Gallium vacancies in crystals that contain oxygen: maximum shift of a host atom, outward shift of the neighbours and defect formation energy

The values in this table are calculated maximum shift of a host atom, outward shift of the neighbours and defect formation energy for 14 gallium vacancies in crystals that contain oxygen, obtained with SevenNet-0 as implemented in SevenNet 0.13.0.

| crystal | crystal structure | defect | max. shift of a host atom (Å) | mean outward shift of neighbours (Å) | defect formation energy (eV) |
|---|---|---|---|---|---|
| AlGa3O6 | Cm | Ga vacancy (site 3 of 3), cell of 29 atoms | 0.181 | 0.13 | 9.140 |
| Al3GaO6 | R3 | Ga vacancy, cell of 39 atoms | 0.193 | 0.14 | 8.115 |
| ScAl2GaO6 | R3 | Ga vacancy, cell of 39 atoms | 0.193 | 0.15 | 8.045 |
| Lu3GaO6 | R-3 | Ga vacancy (site 2 of 2), cell of 39 atoms | 0.158 | 0.16 | 8.879 |
| AlGa2InO6 | R3 | Ga vacancy (site 2 of 2), cell of 39 atoms | 0.376 | 0.17 | 8.231 |
| BaLaGaO4 | I4mm | Ga vacancy, cell of 34 atoms | 0.409 | 0.18 | 6.524 |
| Ga3InO6 | R3 | Ga vacancy (site 2 of 3), cell of 39 atoms | 0.214 | 0.18 | 8.316 |
| GaInO3 | R3c | Ga vacancy, cell of 39 atoms | 0.230 | 0.18 | 8.197 |
| ZnGa2O4 | spinel | Ga vacancy, cell of 27 atoms | 0.210 | 0.18 | 8.818 |
| ScGaCu2O4 | P-3m1 | Ga vacancy, cell of 31 atoms | 0.236 | 0.19 | 5.967 |
| MgZnGa4O8 | F-43m | Ga vacancy, cell of 27 atoms | 0.268 | 0.21 | 8.845 |
| AlGaIn2O6 | R3 | Ga vacancy, cell of 39 atoms | 0.274 | 0.23 | 8.012 |
| Ga2CdO4 | spinel | Ga vacancy, cell of 27 atoms | 0.320 | 0.25 | 8.459 |
| GaInCu2O4 | C2/m | Ga vacancy, cell of 31 atoms | 0.412 | 0.36 | 4.932 |

Where the outward shift of the neighbours is larger, the maximum shift of a host atom is mostly larger too. The Ga vacancy in ScGaCu2O4 and the Ga vacancy in AlGa2InO6 go against this tendency. The outward shift of the neighbours of the Ga vacancy in ScGaCu2O4 is larger (0.19 Å against 0.17 Å), yet its maximum shift of a host atom is smaller: 0.236 Å against 0.376 Å. Each defect is neutral, and its energy assumes that atoms are exchanged with the pure elements.